### Crystals of space group P-62m: net spin moments per atom

Calculated values of net spin moments per atom are tabulated for 9 crystals of space group P-62m. The method is PBEsol and the program CP2K. Unlike the other columns, the mean atomic mass comes directly from the formula.

| crystal | net moment per atom (μB) | mean atomic mass (u) |
|---|---|---|
| Cr3Ag2TeSe6 | 0.14 | 81.10 |
| FeRhGe | 0.97 | 77.13 |
| MnRhGe | 1.31 | 76.83 |
| Ta2CrN3 | 0.25 | 75.99 |
| FeRhSi | 0.93 | 62.28 |
| MnFeAs | 1.44 | 61.90 |
| Cr3Ag2TeS6 | 0.15 | 57.64 |
| Ti3Co3SiGe2 | 0.00 | 54.86 |
| Mn2P | 1.17 | 46.95 |

The mean atomic mass does not follow the net spin moment per atom in any evident way in these data. Crystals that contain manganese (3 of them) have an average net spin moment per atom of 1.31 μB, and the others one of 0.41 μB.